Crystals of space group P-4m2 that contain nitrogen: band gaps

The following table presents calculated values of the band gaps for 6 crystals of space group P-4m2 that contain nitrogen. The calculations were performed in CP2K 2026.2 with rev-vdW-DF2. Structural relaxation had been carried out beforehand with PBE, and the resulting structures were used without further change. It should be kept in mind that the mean atomic mass follows from the formula and is therefore not an outcome of the calculations.

```
crystal   mean atomic mass (u)  band gap (eV)
LuTaN2F2                  70.3           2.19
Ga4BiN3                   66.2           0.00
TaInN2F2                  60.3           1.17
YTaN2F2                   56.0           1.93
ScTaN2F2                  48.7           2.43
Ga4P3N                    48.2           0.41
```

There is no evident relation in this table between the band gap of a crystal and its mean atomic mass. The band gap ranges from 0.00 eV for Ga4BiN3 to 2.43 eV for ScTaN2F2.